Table of density of states near the Fermi level, Fermi velocity and net spin moment per atom for crystals of two elements

Here we look at 9 crystals of two elements. Their density of states near the Fermi level, Fermi velocity and net spin moment per atom were calculated in SIESTA with LDA, and the table below shows the results. Before these calculations, all structures were relaxed with a different method, PBEsol.

| crystal | DOS within 0.2 eV of the Fermi level (states/eV per atom) | mean Fermi velocity (×10⁵ m/s) | net moment per atom (μB) |
|---|---|---|---|
| CoRu (R-3m) | 1.401 | 4.00 | 0.00 |
| TiCu (Pmma) | 1.153 | 2.66 | 0.01 |
| VPd3 (I4/mmm) | 0.835 | 2.90 | 0.06 |
| AlFe (CsCl type) | 1.082 | 3.21 | 0.33 |
| NiPd (C2/m) | 1.605 | 2.30 | 0.51 |
| Co3Ir (Cmmm) | 1.512 | 2.97 | 1.04 |
| CoNi (WC type) | 1.058 | 3.15 | 1.12 |
| FePd (CsCl type) | 1.572 | 2.66 | 1.69 |
| Fe3Co (R-3m) | 0.867 | 3.56 | 2.19 |

The net spin moment per atom ranges from 0.00 μB for CoRu up to 2.19 μB for Fe3Co. For this set of crystals, the net spin moment per atom neither rises nor falls in any recognisable way with the Fermi velocity. Averaged over the 3 crystals that contain iron, the net spin moment per atom comes to 1.40 μB, compared with 0.46 μB for the rest of the table.